Minimum optical phonon frequency, longitudinal speed of sound and elastic constant C44 of crystals of space group P3m1 that contain molybdenum

The table lists the minimum optical phonon frequency, longitudinal speed of sound and elastic constant C44 of 11 crystals of space group P3m1 that contain molybdenum, calculated with PET-OMat-S in UPET.

```
crystal,min. optical phonon at Γ (cm⁻¹),longitudinal speed of sound (km/s),C44 (GPa)
VCrMo4N6,97.73,8.48,264.9
MoSiN2,166.72,8.20,109.2
TaCrMo4N6,83.69,7.67,254.9
Zr2WMo3N6,81.64,7.62,238.1
VMoC,199.17,7.21,84.0
ZrNb2Mo3N6,79.79,6.51,145.0
CoNi2Mo2Si4,106.57,6.19,89.7
Ta2WMoP4,95.01,6.07,182.9
TiCo8Mo3,33.15,5.88,81.2
TaMoN,81.13,5.32,60.6
HfMoC,135.39,5.25,66.9
```

Longitudinal speed of sound ranges from 5.25 km/s for HfMoC to 8.48 km/s for VCrMo4N6. Crystals with a higher elastic constant C44 mostly have a higher longitudinal speed of sound as well. An exception: Ta2WMoP4, with elastic constant C44 182.9 GPa, has a longitudinal speed of sound of 6.07 km/s, while VMoC, with elastic constant C44 84.0 GPa, has 7.21 km/s. So Ta2WMoP4 has the higher elastic constant C44, but its longitudinal speed of sound is lower. The mean longitudinal speed of sound is 7.30 km/s among the 6 crystals that contain nitrogen and 6.12 km/s among the rest.